Table below has 12 point defects in crystals that contain oxygen. Columns: change in volume per atom and distance to the site's neighbours. All values calculated with SevenNet-0 in SevenNet 0.13.0.

\begin{tabular}{lrrrr}
\hline
crystal & crystal structure & defect & change in volume (\%) & mean distance to neighbours (Å) \\
\hline
TiNi2O4 & spinel & 25\% Al & -2.098 & 1.8255 \\
HfO2 & P2\_1/c & 12.5\% Nb & 0.070 & 2.1558 \\
Zn2SiO4 & I-42d & Ga-doped, cell of 28 atoms & 0.211 & 1.9169 \\
Ba2CaOsO6 & Fm-3m & Cs-doped, cell of 40 atoms & 0.765 & 3.1064 \\
CaPtB2O6 & R-3 & 12.5\% Si & 0.775 & 1.6883 \\
ZrHfSi2O8 & I-4m2 & Ge-doped, cell of 48 atoms & 0.984 & 1.7511 \\
Ca6PtO8 & Fm-3m & S-doped, cell of 60 atoms & 2.681 & 2.5637 \\
ZrO2 & Pca2\_1 & S-doped, cell of 24 atoms & 3.333 & 2.4605 \\
Y2Ti2O7 & Fd-3m & P-doped, cell of 44 atoms & 5.420 & 2.3853 \\
Mg5ZnO6 & C2/m & P-doped, cell of 24 atoms & 7.339 & 2.3490 \\
MgZnO2 & Pmm2 & 16.7\% Bi & 8.985 & 2.4009 \\
SiO2 & C2 & 25\% Ga & 9.133 & 1.8414 \\
\hline
\end{tabular}

In this table, distance to the site's neighbours does not track change in volume per atom in any visible way. Change in volume per atom runs from -2.098 % for TiNi2O4 with 25% Al up to 9.133 % for SiO2 with 25% Ga.